We calculated the mean nearest-neighbour distance and density of 14 crystals that contain titanium with PBEsol, using GPAW. The results are shown in the table below.

```
crystal      structure  mean nearest-neighbour distance (Å)  density (g/cm³)
Ti3NbSi2Ge2       Pmmm                                2.597            5.979
Ti3TaSi8          Pmm2                                2.499            5.379
Ti3CoPd2Ge3       Amm2                                2.467            7.994
TiWGe            P-62m                                2.587           10.901
TiAl            P4/nmm                                2.754            3.862
Hf4Ti4CN7         Amm2                                2.157            9.953
HfTiPb2O6         Amm2                                2.016            9.080
Hf2TiCrN4         Pmm2                                2.124           10.334
TiWSi2            Pmm2                                2.600            8.307
MgTiO3             R3c                                1.894            3.916
HfTiTaVSi8          Cm                                2.494            6.555
Hf3Ti5Si8         Pmm2                                2.606            6.668
Ba2ZrTiO6         Amm2                                2.125            6.120
Hf3Ti2NbN6        Amm2                                2.146           10.450
```

It is natural to ask whether the density and the mean nearest-neighbour distance are linked. For the crystals in this table, there is no clear sign that they are. The crystal with the largest mean nearest-neighbour distance is TiAl (2.754 Å), and the one with the smallest mean nearest-neighbour distance is MgTiO3 (1.894 Å).